Calculations with PBEsol in VASP yield the defect formation energy and outward shift of the neighbours of the 20 point defects in crystals that contain silicon in the table.

```
crystal   crystal structure                                                                                     defect  defect formation energy (eV)  mean outward shift of neighbours (Å)
TaSiC2               P6_3mc                                        C vacancy (next to 3 Si and 1 Ta), cell of 31 atoms                         1.824                                −0.113
NbReSi                P-62m                                                               Re vacancy, cell of 26 atoms                         0.854                                −0.180
Sr5Si2Se             P4/mmm                                                        Se-on-Si antisite, cell of 32 atoms                        −3.460                                 0.088
ZrCo2Si2             I4/mmm                                                        Zr-on-Co antisite, cell of 25 atoms                         2.936                                 0.243
ScHfSi             P6_3/mmc                                                               Hf vacancy, cell of 35 atoms                         0.096                                −0.020
Co3NiSi8               Cmmm                                         Co-on-Si antisite (next to 4 Co), cell of 24 atoms                         1.291                                −0.005
FeSiAs         half-Heusler                                                               Si vacancy, cell of 23 atoms                         1.301                                 0.050
WSi2                 I4/mmm                W-on-Si antisite, −1.2% biaxial strain in the (001) plane, cell of 27 atoms                         3.588                                 0.020
Si2Sn                I4/mmm                                                               Sn vacancy, cell of 26 atoms                         0.973                                −0.070
WMo2Si6                C222                                                         Si-on-W antisite, cell of 36 atoms                         4.324                                −0.011
CoNiSi4                Pmmn                                                        Si-on-Ni antisite, cell of 24 atoms                         3.249                                 0.092
ZrPtSi2              Pmc2_1                                                               Zr vacancy, cell of 31 atoms                         2.386                                −0.071
Si7Sn                  Amm2                                                        Si-on-Sn antisite, cell of 32 atoms                        −0.726                                −0.167
WMoSi4                 Cmmm                                                         Mo-on-W antisite, cell of 36 atoms                        −0.461                                −0.003
LaSi                   Pnma                                                               La vacancy, cell of 31 atoms                         1.587                                 0.037
Si5Ge6C                P3m1                                          Ge-on-Si antisite (site 5 of 5), cell of 36 atoms                         0.047                                 0.036
Si2GeN4                  Pm                                                  N vacancy (site 2 of 8), cell of 27 atoms                         3.663                                −0.110
RuMo3Si8               Cmmm                                 Si vacancy (next to 3 Mo, 1 Ru and 4 Si), cell of 23 atoms                         1.786                                −0.011
SiC3                  P-4m2  C vacancy (next to 2 C and 2 Si), +1% biaxial strain in the (001) plane, cell of 31 atoms                         1.668                                 0.078
Si3C                   P3m1                                                 Si vacancy (site 1 of 9), cell of 35 atoms                        −0.789                                −0.536
```

In the table, the largest outward shift of the neighbours belongs to the Zr-on-Co antisite in ZrCo2Si2 (0.243 Å) and the smallest outward shift of the neighbours to the Si vacancy in Si3C (−0.536 Å). The defect formation energy does not follow the outward shift of the neighbours in any clear way here. A mean outward shift of the neighbours of 0.110 Å holds for the 3 crystals that contain cobalt, and one of −0.058 Å for the others. The defects carry no charge, and their energies assume exchange of atoms with the pure elements.